We calculated the distance to the site's neighbours, change in volume per atom and maximum gap near the Fermi level of 17 lead-doped crystals with HSE06 in the unnamed plane-wave code. The results are collected in the table.

```
crystal,crystal structure,defect,mean distance to neighbours (Å),change in volume (%),max. gap near the Fermi level (eV)
AlAgO2,R-3m,"Pb-doped, cell of 28 atoms",2.192,7.20,1.8
Ga4GeO8,C2/m,"Pb-doped, cell of 26 atoms",2.248,6.58,2.5
CuBC4N4,P-43m,"Pb-doped, cell of 40 atoms",2.606,6.32,2.4
NiO,R-3m,"Pb-doped, cell of 28 atoms",2.363,6.28,2.9
SiO2,rutile,"Pb-doped, cell of 48 atoms",2.032,4.44,5.5
ZnTe,wurtzite,"Pb-doped, cell of 36 atoms",3.054,2.99,1.5
SrTiO3,I4/mcm,"Pb-doped, cell of 40 atoms",2.093,2.76,3.5
GaCd2AgTe4,I-42m,"Pb-doped, cell of 32 atoms",2.980,2.47,0.4
CdAg2GeTe2Se2,C2,"Pb-doped, cell of 32 atoms",3.010,2.45,0.7
Ag2SiTe3,Cmc2_1,"Pb-doped, cell of 36 atoms",3.156,1.87,0.7
CaF2,fluorite,"Pb-doped, cell of 48 atoms",2.503,1.81,7.5
CdGeP2,I-42d,"Pb-doped, cell of 40 atoms",2.803,1.73,0.8
CdSiP2,I-42d,"Pb-doped, cell of 40 atoms",2.798,1.54,0.8
Ba2SnO4,I4/mmm,"Pb-doped, cell of 35 atoms",2.147,1.49,3.9
Y2O3,Ia-3,"Pb-doped, cell of 40 atoms",2.359,0.71,2.9
SiSn6O8,F-43m,"Pb-doped, cell of 30 atoms",2.217,0.61,2.1
SrCaSb,I4/mmm,"Pb-doped, cell of 30 atoms",3.413,0.29,0.5
```

In this set, Pb-doped GaCd2AgTe4 has the smallest maximum gap near the Fermi level, 0.4 eV, and Pb-doped CaF2 the largest, 7.5 eV. As a tendency, the maximum gap near the Fermi level is smaller for the crystals with a larger distance to the site's neighbours. Pb-doped CaF2 and Pb-doped AlAgO2 run against this tendency. The distance to the site's neighbours is 2.503 Å for Pb-doped CaF2 and 2.192 Å for Pb-doped AlAgO2, but the maximum gap near the Fermi level of Pb-doped CaF2, 7.5 eV, is larger than that of Pb-doped AlAgO2, 1.8 eV.